**Results for sheets that contain selenium: work function and maximum atomic spin moment**

Each of the 6 sheets that contain selenium below was calculated with LDA in VASP, and the table gives the resulting work function and maximum atomic spin moment. The crystal structures were relaxed beforehand with PBE, a different method from the one used for these values.

| crystal | work function (eV) | max. spin moment of an atom (μB) |
|---|---|---|
| CrPtSe4 | 5.690 | 2.6 |
| CrSe2 | 5.644 | 2.4 |
| VPtSe2S2 | 5.671 | 1.1 |
| HfVSe2S2 | 5.778 | 1.0 |
| ZrVSe2S2 | 5.772 | 0.9 |
| VSnSe2S2 | 5.852 | 0.6 |

No crystal here has a maximum atomic spin moment above that of CrPtSe4, which is 2.6 μB, and none has one below that of VSnSe2S2, which is 0.6 μB. On the whole, the maximum atomic spin moment falls as the work function rises: where the work function is larger, the maximum atomic spin moment tends to be smaller. Compare CrPtSe4 and CrSe2: the work function is 5.690 eV for CrPtSe4 and 5.644 eV for CrSe2, while the maximum atomic spin moment is 2.6 μB and 2.4 μB. So here the larger work function goes with the larger maximum atomic spin moment.